This table covers 13 crystals that contain carbon. Their elastic constant C44 and Young's modulus were calculated in the unnamed plane-wave code at the r2SCAN level.

| crystal | structure | C44 (GPa) | Young's modulus (GPa) |
|---|---|---|---|
| Ta2WCN2 | P3m1 | 259.39 | 630 |
| Ta4SiC3 | P6_3/mmc | 234.22 | 387 |
| HfTaC2 | P4/nmm | 204.47 | 533 |
| TiNbC2 | I4_1/amd | 199.80 | 525 |
| V4SiC3 | P6_3/mmc | 194.07 | 394 |
| HfC | rock salt | 189.22 | 462 |
| SnC | zinc blende | 123.61 | 226 |
| NbAlC2 | P3m1 | 111.54 | 156 |
| NbC | NiAs type | 75.33 | 352 |
| Si2SnC | P31m | 66.11 | 189 |
| HfSiC2 | P6_3mc | 37.93 | 172 |
| TiWSiC3 | P3m1 | 16.45 | 150 |
| GaCd3C | Pm-3m | 13.63 | 38 |

Looking across the table, Young's modulus and elastic constant C44 mostly move together, a higher Young's modulus usually meaning a higher elastic constant C44. Compare TiNbC2 and Ta4SiC3: TiNbC2 has the higher Young's modulus, 525 GPa against 387 GPa, yet its elastic constant C44 of 199.80 GPa is lower than the 234.22 GPa found for Ta4SiC3. In this set, the elastic constant C44 is highest for Ta2WCN2 (259.39 GPa) and lowest for GaCd3C (13.63 GPa). Averaged over the 3 entries that contain tantalum, the elastic constant C44 is 232.69 GPa. For the rest it is 102.77 GPa.